The table below lists the distance to the site's neighbours, density of states near the Fermi level and change in volume per atom of 6 point defects in crystals that contain thallium, all calculated with PBEsol in the unnamed code.

\begin{tabular}{lrrrrr}
\hline
crystal & crystal structure & defect & mean distance to neighbours (Å) & DOS within 0.4 eV of the Fermi level (states/eV per atom) & change in volume (\%) \\
\hline
AlTlNi6N2 & P4/mmm & 16.7\% Zn & 2.034 & 0.594 & 6.471 \\
VTl2CS & P-6m2 & P-doped, cell of 35 atoms & 2.362 & 0.492 & 3.107 \\
Th3Tl5 & Cmcm & Sn-doped, cell of 32 atoms & 3.274 & 0.632 & -0.160 \\
TlCu2Te2 & I4/mmm & 10\% Ni & 2.634 & 0.366 & -0.874 \\
NaIn2TlC2 & P-6m2 & Zn-doped, cell of 24 atoms & 3.542 & 0.278 & -1.069 \\
TlBAsP & R3m & 25\% Ge & 2.189 & 0.182 & -1.643 \\
\hline
\end{tabular}

The change in volume per atom is largest for AlTlNi6N2 with 16.7% Zn, at 6.471 %, and smallest for TlBAsP with 25% Ge, at -1.643 %. There is a general tendency for the change in volume per atom to be larger where the density of states near the Fermi level is higher, with some exceptions. This does not hold for Sn-doped Th3Tl5 and AlTlNi6N2 with 16.7% Zn: the density of states near the Fermi level of Sn-doped Th3Tl5 is higher (0.632 states/eV per atom compared with 0.594 states/eV per atom), but its change in volume per atom is smaller, -0.160 % against 6.471 %.